Results for crystals that contain aluminium: effective hole mass and mean nearest-neighbour distance

Using VASP with PBEsol, I calculated the effective hole mass and mean nearest-neighbour distance of 11 crystals that contain aluminium, and these are the values.

| crystal | structure | hole mass (mₑ) | mean nearest-neighbour distance (Å) |
|---|---|---|---|
| AlIn5As3P3 | P3m1 | 0.08 | 2.536 |
| Al3In2As3P2 | R3m | 0.22 | 2.439 |
| Al7Ga2As6P3 | Cm | 0.23 | 2.408 |
| YSc4Al2InN8 | Pm | 0.51 | 2.159 |
| LaY2AlO6 | R3 | 1.47 | 2.060 |
| ScAl2In3N6 | Cm | 1.18 | 1.984 |
| Al2GaIn2N5 | C2 | 0.47 | 1.951 |
| Al4PN3 | Pm | 0.38 | 1.948 |
| Al2InN3 | Cmc2_1 | 0.56 | 1.931 |
| LuAl2InO6 | Cm | 3.36 | 1.845 |
| LiAlF4 | Cmmm | 3.20 | 1.828 |

The largest mean nearest-neighbour distance I found is that of AlIn5As3P3 (2.536 Å). The smallest mean nearest-neighbour distance is that of LiAlF4 (1.828 Å). Crystals with a larger effective hole mass mostly have a smaller mean nearest-neighbour distance. An exception to this tendency: LaY2AlO6 has an effective hole mass of 1.47 mₑ, above the 0.38 mₑ of Al4PN3, but its mean nearest-neighbour distance (2.060 Å) is larger than that of Al4PN3 (1.948 Å).

Some of these crystals exist only on paper, and calculations like these do not tell whether all of them can be made.